The table covers 8 point defects in crystals that contain germanium. Each row gives the defect formation energy and outward shift of the neighbours as calculated with PBEsol in VASP.

```
crystal	crystal structure	defect	defect formation energy (eV)	mean outward shift of neighbours (Å)
Si5GeSn2	R3m	Sn vacancy (site 1 of 2), cell of 31 atoms	1.470	-0.8
Si3Ge3Sn2	Cm	Ge vacancy (next to 2 Ge and 2 Si), cell of 31 atoms	1.808	-0.6
Si5Ge6Sn	P3m1	Ge vacancy (site 5 of 6), cell of 35 atoms	2.796	-0.4
SiGeSn2	P-4m2	Ge vacancy, +0.5% biaxial strain in the (001) plane, cell of 31 atoms	1.843	-0.4
SiGe5N8	Pm	N vacancy (site 3 of 8), cell of 27 atoms	2.635	-0.1
Si3Ge	C2	Si-on-Ge antisite, cell of 24 atoms	0.466	0.0
Si3GeSnC3	Cm	Si-on-Ge antisite, cell of 32 atoms	-0.126	0.0
Si3Ge3N8	P-6	Si vacancy, cell of 27 atoms	11.836	0.1
```

In this table the defect formation energy and the outward shift of the neighbours show no clear relation. The defect formation energy ranges from -0.126 eV for the Si-on-Ge antisite in Si3GeSnC3 up to 11.836 eV for the Si vacancy in Si3Ge3N8. All defects here are neutral. Their energies refer to atoms exchanged with the pure elements.